This memo covers 9 crystals of three elements. For each one the table gives the bulk modulus, Young's modulus and volume per atom, calculated with GFN1-xTB in tblite.

| crystal | bulk modulus (GPa) | Young's modulus (GPa) | volume per atom (Å³) |
|---|---|---|---|
| HfTi6C7 (R-3m) | 250 | 351 | 10.08 |
| Al2AsP (P4/mmm) | 90 | 105 | 16.71 |
| GaAlAs2 (Pmc2_1) | 61 | 76 | 22.79 |
| SiGe9Sn2 (Cm) | 69 | 80 | 25.22 |
| Al4SbP3 (P-43m) | 73 | 82 | 22.10 |
| TaSi3Ge4 (P-4m2) | 78 | 32 | 22.52 |
| Si4GeC5 (P3m1) | 197 | 319 | 11.48 |
| FeB3N4 (P-6m2) | 125 | 120 | 10.16 |
| Si5Ge3Sn2 (R3m) | 72 | 81 | 24.60 |

Crystals with a higher bulk modulus tend to have a smaller volume per atom, though not in every case. One exception is SiGe9Sn2: its bulk modulus is higher than that of GaAlAs2 (69 GPa against 61 GPa), yet its volume per atom is larger (25.22 Å³ against 22.79 Å³). Of all entries, SiGe9Sn2 shows the largest volume per atom (25.22 Å³), while HfTi6C7 shows the smallest volume per atom (10.08 Å³).